We have now calculated the work function and density of states near the Fermi level for 7 films that contain niobium, using PBE in CP2K, and the results are collected in the table. For the geometry, we relied on structures relaxed earlier with PBEsol.

| crystal | crystal structure | film | work function (eV) | DOS within 0.2 eV of the Fermi level (states/eV per atom) |
|---|---|---|---|---|
| HfTaNbC3(010) | Imm2 | 9.0 Å | 3.599 | 0.2 |
| TiNbC2(110) | P4/mmm | 6.6 Å | 3.755 | 0.2 |
| Nb2CrFe(110) | P4/mmm | 8.6 Å | 4.351 | 0.9 |
| Nb2GaRh(110) | Pmmm | 11.6 Å | 4.644 | 0.7 |
| Nb6AsP5(010) | Imm2 | 10.1 Å | 4.670 | 0.5 |
| TaNb(010) | Cmmm | 18.6 Å | 4.795 | 1.3 |
| NbMo5(010) | Cmmm | 6.7 Å | 4.825 | 1.0 |

As a rough rule here, the larger the work function, the higher the density of states near the Fermi level. Compare Nb6AsP5(010) with Nb2CrFe(110). The work function is larger for Nb6AsP5(010) (4.670 eV against 4.351 eV), but the density of states near the Fermi level of Nb6AsP5(010) is lower (0.5 states/eV per atom against 0.9 states/eV per atom).